Table of crystals that contain chlorine with band gaps

The following table holds band gaps of 13 crystals that contain chlorine, as computed with SCAN in VASP. The structures come from an earlier relaxation with r2SCAN, a different method from the one used here. The mean atomic mass is not a calculated result. It follows directly from the formula.

| crystal | structure | mean atomic mass (u) | band gap (eV) |
|---|---|---|---|
| K2PbPCl | Cmmm | 70 | 0.000 |
| KSn2Cl5 | I4/mcm | 57 | 3.213 |
| Rb2KAsCl3F3 | Fmm2 | 45 | 3.704 |
| Pt2NCl | P-4m2 | 110 | 0.000 |
| CsRbPdCl6 | F-43m | 60 | 1.578 |
| AuCl | I4_1/amd | 116 | 1.919 |
| Ag2PtCl6 | Fm-3m | 69 | 1.731 |
| CaCl2 | fluorite | 37 | 5.375 |
| K3NaCuCl6 | R-3m | 38 | 0.000 |
| K2SnCl6 | Fm-3m | 46 | 2.901 |
| SrCl2 | fluorite | 53 | 5.886 |
| CsSn2Cl5 | I4/mcm | 68 | 3.289 |
| ScP2S4Cl | P4/mmm | 34 | 0.000 |

The mean atomic mass and the band gap vary here without any clear connection.